**Point defects in crystals that contain rubidium: distance to the site's neighbours and maximum gap near the Fermi level**

Calculations with r2SCAN in GPAW 26.7.0 were performed for 7 point defects in crystals that contain rubidium, and the resulting distance to the site's neighbours and maximum gap near the Fermi level are collected in the table below.

```
crystal   crystal structure                                         defect  mean distance to neighbours (Å)  max. gap near the Fermi level (eV)
RbLi2H3               P-3m1                     Mg-doped, cell of 24 atoms                             2.07                               2.998
CsRbH2               P4/mmm                      K-doped, cell of 32 atoms                             3.13                               2.792
RbNaH2               P4/mmm                     Cs-doped, cell of 32 atoms                             2.88                               2.320
RbAu              CsCl type                                       12.5% Ba                             3.38                               0.313
RbCl                   R-3m  25% Ba, +1% biaxial strain in the (111) plane                             3.44                               5.426
Rb2NaYF6              Fm-3m                     Sc-doped, cell of 40 atoms                             2.03                               7.641
RbBr              rock salt                      I-doped, cell of 32 atoms                             3.57                               4.713
```

No clear relation between the distance to the site's neighbours and the maximum gap near the Fermi level is seen in this table. RbAu with 12.5% Ba (distance to the site's neighbours 3.38 Å, maximum gap near the Fermi level 0.313 eV) and RbCl with 25% Ba (distance to the site's neighbours 3.44 Å, maximum gap near the Fermi level 5.426 eV) agree closely in the first property but not in the second.